**Results for crystals of space group Pm: bulk modulus, Young's modulus and mean nearest-neighbour distance**

For each of 17 crystals of space group Pm, the table lists the bulk modulus, Young's modulus and mean nearest-neighbour distance. These are computed values, obtained with PET-OMat-S as implemented in UPET.

| crystal | bulk modulus (GPa) | Young's modulus (GPa) | mean nearest-neighbour distance (Å) |
|---|---|---|---|
| GaIn2N3 | 131.2 | 173 | 2.060 |
| VNi2PtSi4 | 158.2 | 127 | 2.331 |
| Al4Pt3Ir | 138.5 | 124 | 2.541 |
| Mg2CdCoO4 | 109.2 | 94 | 2.012 |
| Zr3Hf3C2N2 | 168.0 | 232 | 2.265 |
| AlGaAsN | 74.0 | 109 | 2.081 |
| V2NiPtSi4 | 157.2 | 199 | 2.390 |
| GaIn7Sb2As6 | 45.3 | 61 | 2.663 |
| PdPt3SiGe3 | 142.3 | 130 | 2.488 |
| AlIn2AsN4 | 108.8 | 108 | 1.962 |
| VSiC2 | 192.4 | 193 | 1.921 |
| TiNiWMoGe8 | 110.9 | 163 | 2.581 |
| Hf2TiNiSi4 | 112.8 | 117 | 2.453 |
| Hf2PtWSi4 | 159.2 | 158 | 2.519 |
| ZrTa3Si4 | 185.9 | 259 | 2.538 |
| TaNb2PdSi4 | 164.4 | 142 | 2.541 |
| ZrNb3Si4 | 173.2 | 256 | 2.540 |

We see no clear connection between the Young's modulus and the mean nearest-neighbour distance of these crystals. The mean nearest-neighbour distance ranges from 1.921 Å for VSiC2 to 2.663 Å for GaIn7Sb2As6.